**Films that contain zinc and their calculated mean nearest-neighbour distance and surface energy**

Calculations with LAMMPS at the Stillinger-Weber level yielded the mean nearest-neighbour distance and surface energy reported below for 8 films that contain zinc.

| crystal | crystal structure | film | mean nearest-neighbour distance (Å) | surface energy (J/m²) |
|---|---|---|---|---|
| Zn2HgSe3(100) | Imm2 | 8.2 Å | 2.49 | 0.783 |
| ZnHg2Te3(010) | Imm2 | 20.6 Å | 2.70 | 0.437 |
| ZnS(110) | zinc blende | 15.2 Å | 2.34 | 1.192 |
| HgZnTe2(110) | I-42d | 8.9 Å | 2.68 | 0.560 |
| ZnCdSe2(11-20) | R3m | 8.4 Å | 2.49 | 0.831 |
| Zn4CdTe4Se(100) | Imm2 | 8.6 Å | 2.59 | 0.730 |
| ZnSe(110) | zinc blende | 14.2 Å | 2.45 | 0.950 |
| Zn2SeS(010) | Pmc2_1 | 6.7 Å | 2.39 | 0.857 |

The mean nearest-neighbour distance is largest for ZnHg2Te3(010) (2.70 Å) and smallest for ZnS(110) (2.34 Å). A smaller mean nearest-neighbour distance is mostly found in crystals whose surface energy is higher. This trend does not hold for every pair, however. Of ZnSe(110) and Zn2SeS(010), ZnSe(110) has the higher surface energy (0.950 J/m² against 0.857 J/m²), yet its mean nearest-neighbour distance (2.45 Å) is larger than that of Zn2SeS(010) (2.39 Å).